**Crystals of three elements compared by densities of states near the Fermi level**

Below are 9 crystals of three elements. The densities of states near the Fermi level shown for them are PBEsol results from GPAW 26.7.0. All structures had already been relaxed with PBE. The values here were calculated on those structures. The mean atomic mass is the exception among the columns. It follows from the formula alone.

| crystal | structure | mean atomic mass (u) | DOS within 0.2 eV of the Fermi level (states/eV per atom) |
|---|---|---|---|
| CoNiPt2 | Cmmm | 126.95 | 1.309 |
| TiTaW | P3m1 | 137.55 | 1.305 |
| V6PdPt | P4/mmm | 75.89 | 1.297 |
| Co3Ag5Ru2 | P-6m2 | 91.83 | 0.828 |
| WMoN2 | P6_3/mmc | 76.95 | 0.364 |
| MgAuSn | half-Heusler | 113.33 | 0.334 |
| CoNi3Si4 | Pm | 43.42 | 0.292 |
| Co2NiSi6 | P-3m1 | 38.34 | 0.236 |
| Ga2SeO2 | I4/mmm | 50.08 | 0.201 |

Now compare the mean atomic mass with the density of states near the Fermi level. Crystals whose mean atomic mass is higher mostly have a higher density of states near the Fermi level too. This is a tendency, not a strict rule. Not every pair follows this. For MgAuSn, the mean atomic mass is 113.33 u, above the 75.89 u of V6PdPt. But the density of states near the Fermi level of MgAuSn is 0.334 states/eV per atom, which is lower than the 1.297 states/eV per atom of V6PdPt.